For 16 crystals that contain fluorine we calculated the minimum direct gap and formation energy with PBE+D3(BJ) in VASP, and the results are gathered in the table below. Note on the columns: the mean atomic mass follows from the formula alone and does not depend on the calculations.

```json
[
  {"crystal": "HgIF", "structure": "P-4m2", "mean atomic mass (u)": 115.5, "minimum direct gap (eV)": 0.584, "formation energy (eV/atom)": -0.9293},
  {"crystal": "Ta2PtP3F3", "structure": "Cm", "mean atomic mass (u)": 78.5, "minimum direct gap (eV)": 0.644, "formation energy (eV/atom)": -1.1625},
  {"crystal": "LuAgPF", "structure": "R3m", "mean atomic mass (u)": 83.2, "minimum direct gap (eV)": 0.706, "formation energy (eV/atom)": -1.5707},
  {"crystal": "LiInNF", "structure": "R3m", "mean atomic mass (u)": 38.7, "minimum direct gap (eV)": 0.897, "formation energy (eV/atom)": -1.1461},
  {"crystal": "SnPF", "structure": "P3m1", "mean atomic mass (u)": 56.2, "minimum direct gap (eV)": 0.900, "formation energy (eV/atom)": -0.6908},
  {"crystal": "AgAsNF", "structure": "R3m", "mean atomic mass (u)": 53.9, "minimum direct gap (eV)": 1.428, "formation energy (eV/atom)": -0.1629},
  {"crystal": "YTaBr7F", "structure": "P1", "mean atomic mass (u)": 84.8, "minimum direct gap (eV)": 1.621, "formation energy (eV/atom)": -1.7201},
  {"crystal": "ZnHgH3F", "structure": "Amm2", "mean atomic mass (u)": 48.0, "minimum direct gap (eV)": 1.933, "formation energy (eV/atom)": -0.2027},
  {"crystal": "CdHgH3F", "structure": "Amm2", "mean atomic mass (u)": 55.8, "minimum direct gap (eV)": 2.079, "formation energy (eV/atom)": -0.1727},
  {"crystal": "MoSiN2F4", "structure": "Amm2", "mean atomic mass (u)": 28.5, "minimum direct gap (eV)": 2.440, "formation energy (eV/atom)": -1.8558},
  {"crystal": "LuAgH2F2", "structure": "R3m", "mean atomic mass (u)": 53.8, "minimum direct gap (eV)": 2.726, "formation energy (eV/atom)": -1.5757},
  {"crystal": "VOF3", "structure": "P-42_1m", "mean atomic mass (u)": 24.8, "minimum direct gap (eV)": 3.260, "formation energy (eV/atom)": -2.5972},
  {"crystal": "CaCdH2F2", "structure": "Cmmm", "mean atomic mass (u)": 32.1, "minimum direct gap (eV)": 3.603, "formation energy (eV/atom)": -1.6060},
  {"crystal": "AsPN2F4", "structure": "Cm", "mean atomic mass (u)": 26.2, "minimum direct gap (eV)": 3.737, "formation energy (eV/atom)": -1.3287},
  {"crystal": "LiLuH2F2", "structure": "R3m", "mean atomic mass (u)": 37.0, "minimum direct gap (eV)": 4.010, "formation energy (eV/atom)": -2.0004},
  {"crystal": "HfTiF8", "structure": "P2", "mean atomic mass (u)": 37.8, "minimum direct gap (eV)": 4.660, "formation energy (eV/atom)": -3.4801}
]
```

As a rule of thumb for this table, a larger minimum direct gap goes along with a lower mean atomic mass, though not in every case. CdHgH3F and LiInNF break the pattern: CdHgH3F has the larger minimum direct gap of the two (2.079 eV versus 0.897 eV), and still its mean atomic mass (55.8 u) is higher than that of LiInNF (38.7 u). Of all the crystals in the table, HfTiF8 has the largest minimum direct gap at 4.660 eV, while HgIF has the smallest at 0.584 eV.